# Crystals that contain indium compared by band gap, formation energy, mean nearest-neighbour distance and minimum optical phonon frequency

The table below lists the band gap, formation energy, mean nearest-neighbour distance and minimum optical phonon frequency of 19 crystals that contain indium, as calculated with r2SCAN+rVV10 in the unnamed code.

```
crystal    structure  band gap (eV)  formation energy (eV/atom)  mean nearest-neighbour distance (Å)  min. optical phonon at Γ (cm⁻¹)
TaInSn2O6     P4/mmm            1.9                     -1.8838                               2.1407                             -230
TaInPb2O6     P4/mmm            1.9                     -2.0573                               2.1488                             -167
YScInN3         P3m1            1.5                     -1.4076                               2.3134                              109
InS             C2/m            1.4                     -0.7544                               2.5468                               63
YIn2N3         P-3m1            1.4                     -0.6947                               2.3577                              104
InS            P-6m2            1.2                     -0.7514                               2.5215                               22
GaInSeS        P-6m2            1.1                     -0.6835                               2.4943                               20
ScInCS          P3m1            1.1                     -0.5302                               2.2149                               80
In4Se3S         P3m1            0.9                     -0.6744                               2.6134                               18
InCuO2      P6_3/mmc            0.7                     -1.3602                               1.9134                               36
InTe        P6_3/mmc            0.7                     -0.4375                               2.8123                               16
GaInN2          P3m1            0.7                     -0.3484                               1.9895                              108
GaInTe2       P6_3mc            0.5                     -0.4030                               2.6829                               16
In3As2P         Imm2            0.4                     -0.3551                               2.5786                               54
In2GeTe4         R3m            0.0                     -0.2870                               2.8887                               31
In2Ge2Te5      P-3m1            0.0                     -0.2324                               2.8754                               27
ScInSiS         P3m1            0.0                     -0.7628                               2.5614                               72
In2Ge2S5       P-3m1            0.0                     -0.5437                               2.5292                               34
ScInGeS         P3m1            0.0                     -0.8499                               2.5835                               75
```

- With 109 cm⁻¹, YScInN3 shows the highest minimum optical phonon frequency of the set, while TaInSn2O6, with -230 cm⁻¹, shows the lowest.
- Within this table, the mean nearest-neighbour distance and the minimum optical phonon frequency show no clear relation to each other.
- No steady trend in the minimum optical phonon frequency is found through the series ScInCS 80 cm⁻¹, ScInSiS 72 cm⁻¹, ScInGeS 75 cm⁻¹, in which one element descends its group.

The phonon frequencies are listed in the table. By convention, an imaginary frequency is given as a negative number, and any such frequency shows that the structure is unstable in this form.